Calculations with WC in Quantum ESPRESSO yield the degree of spin polarisation near the Fermi level and Fermi velocity of 13 crystals of three elements, which the table collects. Relaxation of the crystal structures had been done with PBE before the present calculations.

```
crystal	structure	degree of spin polarisation (%)	mean Fermi velocity (×10⁵ m/s)
Al2CoNi	P4/mmm	17.0	4.425
VWN2	P4/mmm	22.2	4.185
CoCuAg2	P-6m2	60.4	4.152
Fe2CoPd	P4/mmm	55.3	3.413
MgCuO2	P-6m2	7.1	2.992
FeNi2Pt	P4mm	66.0	2.872
CoNi2Pt	P4mm	70.7	2.772
MnFe2Co	P3m1	4.6	2.658
MnFe2Pt	P3m1	16.7	2.648
Ni2PdPt	P4mm	61.8	2.637
KTiS2	R-3m	61.5	1.954
CoNiSi	half-Heusler	67.6	1.919
MnFeNi2	Pmmm	2.5	1.471
```

No crystal here exceeds CoNi2Pt in degree of spin polarisation near the Fermi level, and none falls below MnFeNi2. In this table, the Fermi velocity and the degree of spin polarisation near the Fermi level are not related in any clear way. Averaged over the 3 crystals that contain manganese, the degree of spin polarisation near the Fermi level is 7.9 %. Over the remaining crystals it is 49.0 %.